# Calculated distance to the site's neighbours, change in volume per atom and density of states near the Fermi level for point defects in crystals that contain molybdenum

The table below lists the distance to the site's neighbours, change in volume per atom and density of states near the Fermi level of 17 point defects in crystals that contain molybdenum, as calculated with r2SCAN in the unnamed plane-wave code.

| crystal | crystal structure | defect | mean distance to neighbours (Å) | change in volume (%) | DOS within 0.4 eV of the Fermi level (states/eV per atom) |
|---|---|---|---|---|---|
| AlMoB | Cmcm | C-doped, cell of 30 atoms | 1.7514 | −0.404 | 0.222 |
| Nb2AlMo2C3 | P6_3/mmc | 6.25% W | 2.0786 | −0.009 | 0.441 |
| WMoN2 | P-3m1 | Hf-doped, cell of 36 atoms | 2.1899 | 1.095 | 0.410 |
| NbMoN2 | P-6m2 | Ta-doped, cell of 32 atoms | 2.2044 | −0.028 | 0.400 |
| TaMoC2 | P-6m2 | 25% Nb | 2.2741 | 0.097 | 0.481 |
| MoN | WC type | S-doped, cell of 36 atoms | 2.3230 | 2.574 | 0.529 |
| Mo3B | Cmcm | C-doped, cell of 24 atoms | 2.3236 | −0.568 | 0.603 |
| TaNbMo4P6 | Cm | As-doped, cell of 24 atoms | 2.5447 | 0.938 | 0.425 |
| MoP2 | Cmc2_1 | Cd-doped, cell of 36 atoms | 2.6633 | 2.223 | 0.222 |
| MoAs | P6_3/mmc | Sb-doped, cell of 32 atoms | 2.7222 | 2.973 | 0.448 |
| W3MoSi8 | P2/m | 12.5% In | 2.7305 | 5.755 | 0.235 |
| WMo5 | P2/m | 16.7% Ta | 2.7551 | 0.276 | 0.552 |
| Al10WMo | P312 | Si-doped, cell of 48 atoms | 2.7621 | −0.353 | 0.191 |
| Al2Mo | Cmmm | Cd-doped, cell of 54 atoms | 2.8127 | 0.642 | 0.594 |
| Mo | bcc | 1.85% Sr | 2.8379 | 1.143 | 0.600 |
| Al5Mo | R-3c | Hg-doped, cell of 48 atoms | 2.8392 | 0.981 | 0.220 |
| WMo2 | C2/m | 25% Pb | 2.8514 | 6.685 | 0.582 |

For this set, the distance to the site's neighbours and the density of states near the Fermi level appear to be unrelated. The density of states near the Fermi level is highest for C-doped Mo3B, at 0.603 states/eV per atom, and lowest for Si-doped Al10WMo, at 0.191 states/eV per atom. Mo with 1.85% Sr and Hg-doped Al5Mo have nearly the same distance to the site's neighbours (2.8379 Å and 2.8392 Å) but clearly different densities of states near the Fermi level: 0.600 states/eV per atom and 0.220 states/eV per atom.